Calculations with PBEsol, run in VASP 6.6.1, gave the change in volume per atom and maximum atomic spin moment of 14 point defects in crystals that contain aluminium, which are listed in the table.

\begin{tabular}{lrrrr}
\hline
crystal & crystal structure & defect & change in volume (\%) & max. spin moment of an atom (μB) \\
\hline
AlFeBi2O6 & R3 & Si-doped, cell of 40 atoms & -0.57 & 3.91 \\
Al2Fe3Cu3 & R-3m & 16.7\% Co & -0.64 & 2.42 \\
MnAlIn & Fmmm & 12.5\% Ge & -0.60 & 1.74 \\
Al7Co2Cu2Ru4 & Cm & 25\% Mo & 1.54 & 1.21 \\
Al3CoNi & R3m & 14.3\% Zn & 1.34 & 1.14 \\
LaAlO3 & R-3c & Fe-doped, cell of 40 atoms & 0.05 & 0.89 \\
AlCo & NiAs type & 12.5\% In & 3.92 & 0.65 \\
Al4Co2NiAg & Pmmm & 12.5\% Au & 2.48 & 0.60 \\
Sc5Al2N7 & I-4m2 & 14.3\% C & 2.19 & 0.36 \\
AlGaIn2O6 & P-6m2 & 25\% Mg & -1.63 & 0.29 \\
AlCuO2 & P6\_3/mmc & Zn-doped, cell of 32 atoms & 0.90 & 0.18 \\
Al2O3 & R-3c & Li-doped, cell of 40 atoms & 0.86 & 0.17 \\
AlN & wurtzite & 12.5\% Zn & 1.79 & 0.15 \\
ScAlIn2O6 & R3 & 12.5\% Zn & -0.81 & 0.08 \\
\hline
\end{tabular}

Of the crystals in the table, Si-doped AlFeBi2O6 had the largest maximum atomic spin moment, at 3.91 μB, and ScAlIn2O6 with 12.5% Zn the smallest maximum atomic spin moment, at 0.08 μB. The maximum atomic spin moment did not follow the change in volume per atom in any clear way across these crystals.